### Crystals of space group P4_2/mnm: calculated lattice parameter a, density and formation energy

For 6 crystals of space group P4_2/mnm, the lattice parameter a, density and formation energy given below were obtained from r2SCAN+D3(BJ) calculations performed in the unnamed plane-wave code. Unlike the other quantities, the mean atomic mass is obtained from the formula rather than from the calculations.

| crystal | a (Å) | density (g/cm³) | mean atomic mass (u) | formation energy (eV/atom) |
|---|---|---|---|---|
| BeO | 4.586 | 3.0 | 12.5 | -2.980 |
| ZrO2 | 4.855 | 5.3 | 41.1 | -3.710 |
| MgBi2O6 | 4.824 | 7.9 | 59.8 | -1.432 |
| ZnO | 5.486 | 5.5 | 40.7 | -1.602 |
| MgSb2O6 | 4.651 | 6.0 | 40.4 | -2.005 |
| IrO2 | 4.476 | 11.8 | 74.7 | -0.949 |

With -0.949 eV/atom, IrO2 shows the highest formation energy of the crystals listed, whereas ZrO2 shows the lowest formation energy, -3.710 eV/atom. For the majority of entries, a higher formation energy is accompanied by a higher density. Comparing BeO with ZrO2 gives a counterexample. The formation energy of BeO (-2.980 eV/atom) exceeds that of ZrO2 (-3.710 eV/atom), while the density of BeO (3.0 g/cm³) is lower than that of ZrO2 (5.3 g/cm³).